### Volumes per atom of crystals that contain iodine

For 19 crystals that contain iodine, the volumes per atom listed here come from calculations with PBEsol, carried out in Quantum ESPRESSO. The mean atomic mass listed in the table is not a result of the calculations. It follows directly from the chemical formula. Calculations of this kind cannot tell whether all of these crystals can actually be made, and some of them exist only on paper.

```
crystal	structure	mean atomic mass (u)	volume per atom (Å³)
K5ICl4	R-3m	46	32.34
KPtS6I	P312	61	26.78
Li4PbSe2I2	P4/mmm	72	26.94
Cu2ICl	P-4m2	72	22.11
Sr2PI	R-3m	83	33.29
NaAgIBr	R3m	84	27.08
Rb4IBr3	Pm-3m	89	42.44
Hf2Si2PI	P4mm	95	18.75
NaGeI3	cubic perovskite	95	38.15
CsCaI2Br	Pmmm	101	40.73
Cs2KAlI6	Fm-3m	109	43.57
RbAgI2	P-3m1	112	35.45
SrI2	fluorite	114	41.06
K2PtI6	P4/mnc	115	36.00
Cu2HgI4	I-42m	119	31.60
Cs2RbI3	P-3m1	122	44.29
Cs4I3Br	Im-3m	124	44.00
Cs2Pb2I3Br2Cl	Fmmm	126	43.57
RbPbI3	Pnma	135	41.84
```

Hf2Si2PI has the smallest volume per atom in the table (18.75 Å³), and Cs2RbI3 the largest (44.29 Å³). In most cases, the crystals with the larger volume per atom are also the ones with the higher mean atomic mass. Not every crystal follows suit. Although Rb4IBr3 exceeds Cu2HgI4 in volume per atom, with 42.44 Å³ against 31.60 Å³, its mean atomic mass of 89 u is lower than that of Cu2HgI4, which is 119 u. A second exception involves K5ICl4 and Hf2Si2PI: K5ICl4 has the larger volume per atom, 32.34 Å³ against 18.75 Å³, yet its mean atomic mass is lower, at 46 u compared with 95 u for Hf2Si2PI. Although Rb4IBr3 and RbPbI3 share almost the same volume per atom, namely 42.44 Å³ and 41.84 Å³, they differ markedly in mean atomic mass, with 89 u and 135 u. Averaged over the 5 crystals that contain caesium, the volume per atom comes to 43.23 Å³. The remaining crystals average 32.42 Å³.